# Table of change in volume per atom and gap between filled and empty levels for point defects in crystals that contain zinc

The table lists the change in volume per atom and gap between filled and empty levels of 6 point defects in crystals that contain zinc, calculated with BEEF-vdW in VASP.

| crystal | crystal structure | defect | change in volume (%) | gap between filled and empty levels (eV) |
|---|---|---|---|---|
| Cu2ZnSnS4 | I-4 | Bi-doped, cell of 40 atoms | 4.94 | 0.0 |
| ZnSiO3 | R-3 | In-doped, cell of 40 atoms | 3.96 | 0.0 |
| ZnO | wurtzite | Te-doped, cell of 36 atoms | 3.47 | 0.0 |
| ZnS | zinc blende | Te-doped, cell of 32 atoms | 2.59 | 1.8 |
| ZnCu2GeS4 | I-42m | Si-doped, cell of 40 atoms | -0.82 | 0.5 |
| ZnTe | zinc blende | Be-doped, cell of 32 atoms | -1.69 | 1.1 |

A larger gap between filled and empty levels mostly goes with a smaller change in volume per atom in these crystals. The trend does not hold for Te-doped ZnS relative to Si-doped ZnCu2GeS4: gap between filled and empty levels 1.8 eV against 0.5 eV, change in volume per atom 2.59 % against -0.82 %. The crystal with the larger gap between filled and empty levels thus has the larger change in volume per atom.